Crystals that contain vanadium: band gap on the k-point mesh and maximum atomic spin moment

Calculated band gap on the k-point mesh and maximum atomic spin moment of 11 crystals that contain vanadium are given below. Method: PBE+U. Program: VASP. Gaps under 0.1 eV are given as zero.

\begin{tabular}{lrr}
\hline
crystal & gap on the k-point mesh (eV) & max. spin moment of an atom (μB) \\
\hline
V2P2O7 (P2\_1/c) & 3.17 & 2.7 \\
LiScV2O7 (C2) & 3.02 & 0.0 \\
VNiF5 (C2/c) & 2.36 & 1.9 \\
KBaVO3 (Cmce) & 1.59 & 1.8 \\
V3Fe2NiO8 (Cm) & 1.23 & 4.2 \\
SrV2MnO8 (P2\_1/m) & 0.92 & 3.0 \\
Sr2VWO6 (Fm-3m) & 0.91 & 2.5 \\
V2Cu2TeO6 (C2/m) & 0.89 & 1.9 \\
VSn2O4 (P4\_2/mbc) & 0.77 & 1.1 \\
V3Cu2MoO8 (C2/m) & 0.00 & 1.9 \\
Ca4ScV2O9 (Fmm2) & 0.00 & 1.4 \\
\hline
\end{tabular}

Band gap on the k-point mesh and maximum atomic spin moment show no clear relation in this table. Maximum atomic spin moment: maximum 4.2 μB (V3Fe2NiO8), minimum 0.0 μB (LiScV2O7).